Mean nearest-neighbour distance, ionisation energy, surface energy and minimum direct gap of films with (110) faces: calculated values

The table lists the mean nearest-neighbour distance, ionisation energy, surface energy and minimum direct gap of 7 films with (110) faces, as calculated with LDA in SIESTA 5.4.2.

```
crystal,crystal structure,film,mean nearest-neighbour distance (Å),ionisation energy (eV),surface energy (J/m²),minimum direct gap (eV)
CdS(110),zinc blende,18.5 Å,2.4771,6.05,0.600,1.47
HgSe(110),zinc blende,17.4 Å,2.5907,5.38,0.357,0.23
CuBr(110),zinc blende,10.1 Å,2.3898,5.38,0.184,1.20
ZnTe(110),zinc blende,10.9 Å,2.5920,5.29,0.482,1.91
MgZnO2(110),P4/mmm,8.5 Å,2.0859,4.63,1.232,2.98
MgO(110),rock salt,8.9 Å,2.0260,4.61,2.713,2.12
GaSb(110),zinc blende,12.8 Å,2.6270,4.56,0.672,0.72
```

A tendency is seen for the ionisation energy to fall as the surface energy rises: a higher surface energy mostly goes with a lower ionisation energy. An exception is found in CdS(110) and HgSe(110): the surface energy of CdS(110) is higher (0.600 J/m² against 0.357 J/m²), yet its ionisation energy is higher (6.05 eV against 5.38 eV). The lowest ionisation energy was calculated for GaSb(110) and the highest for CdS(110), with values of 4.56 eV and 6.05 eV respectively.